For each of 6 sheets that contain sulfur, the table gives the band gap, mean nearest-neighbour distance and ionisation energy as calculated with vdW-DF-C09 in SIESTA 5.4.2.

| crystal | form | band gap (eV) | mean nearest-neighbour distance (Å) | ionisation energy (eV) |
|---|---|---|---|---|
| GaS | single layer | 2.70 | 2.3594 | 6.197 |
| GeS | 3 layers | 1.12 | 2.4659 | 4.854 |
| ZrHf2S6 | 2 layers | 0.93 | 2.5371 | 6.247 |
| InS | 4 layers | 1.07 | 2.5476 | 5.867 |
| In2SeS | single layer | 1.82 | 2.5813 | 6.307 |
| Sn3Se2S4 | single layer | 0.92 | 2.6316 | 6.340 |

Crystals with a higher ionisation energy mostly have a larger mean nearest-neighbour distance as well. GaS does not follow this: its ionisation energy is higher than that of GeS (6.197 eV against 4.854 eV), yet its mean nearest-neighbour distance is smaller (2.3594 Å against 2.4659 Å).